Silicon vacancies in crystals that contain carbon and their calculated defect formation energy, maximum shift of a host atom and outward shift of the neighbours

I used VASP with PBEsol to calculate the defect formation energy, maximum shift of a host atom and outward shift of the neighbours of 14 silicon vacancies in crystals that contain carbon, and the table lists the results.

```
crystal   crystal structure                                      defect  defect formation energy (eV)  max. shift of a host atom (Å)  mean outward shift of neighbours (Å)
NbSi3C4                 R3m  Si vacancy (site 1 of 3), cell of 31 atoms                         5.947                           0.21                                 0.197
WSiC2                  P3m1                Si vacancy, cell of 35 atoms                         4.519                           0.23                                 0.202
MoSi4C5                P3m1  Si vacancy (site 4 of 4), cell of 39 atoms                         5.439                           0.24                                 0.187
NbSi2C3                P3m1  Si vacancy (site 1 of 2), cell of 23 atoms                         5.904                           0.25                                 0.228
Si7SnC8                  Cm  Si vacancy (site 1 of 7), cell of 31 atoms                         7.925                           0.28                                 0.192
Si5SnC6                P3m1  Si vacancy (site 2 of 5), cell of 47 atoms                         7.221                           0.31                                 0.259
TaSiC2                 P3m1  Si vacancy (site 2 of 3), cell of 35 atoms                         6.122                           0.32                                 0.257
SiC               NiAs type                Si vacancy, cell of 47 atoms                         3.095                           0.46                                 0.095
Si2GeC                 P3m1  Si vacancy (site 5 of 6), cell of 35 atoms                         2.840                           0.50                                 0.412
Si8Ge3C5                P-4  Si vacancy (4-fold site), cell of 31 atoms                         2.477                           0.54                                 0.350
Si4GeC3              P6_3mc  Si vacancy (site 1 of 2), cell of 31 atoms                         4.034                           0.56                                 0.235
Si4Ge3C                 R3m  Si vacancy (site 3 of 4), cell of 31 atoms                         1.357                           0.56                                 0.220
Si14GeC               P-4m2  Si vacancy (site 3 of 4), cell of 31 atoms                         2.805                           0.59                                −0.359
Si5GeC4                  Cm  Si vacancy (site 4 of 5), cell of 29 atoms                         4.512                           0.88                                 0.329
```

Where one crystal has a higher defect formation energy than another, its maximum shift of a host atom is in most cases smaller. The Si vacancy in Si5SnC6 does not fit this tendency: its defect formation energy is higher than that of the Si vacancy in WSiC2 (7.221 eV against 4.519 eV), yet its maximum shift of a host atom is larger (0.31 Å against 0.23 Å). Another case I found runs against the trend as well. For the Si vacancy in Si5GeC4 the defect formation energy is 4.512 eV and for the Si vacancy in Si8Ge3C5 it is 2.477 eV, so the Si vacancy in Si5GeC4 has the higher defect formation energy. Even so, the maximum shift of a host atom of the Si vacancy in Si5GeC4, 0.88 Å, is larger than that of the Si vacancy in Si8Ge3C5, 0.54 Å. The defect formation energy ranges from 1.357 eV for the Si vacancy in Si4Ge3C to 7.925 eV for the Si vacancy in Si7SnC8.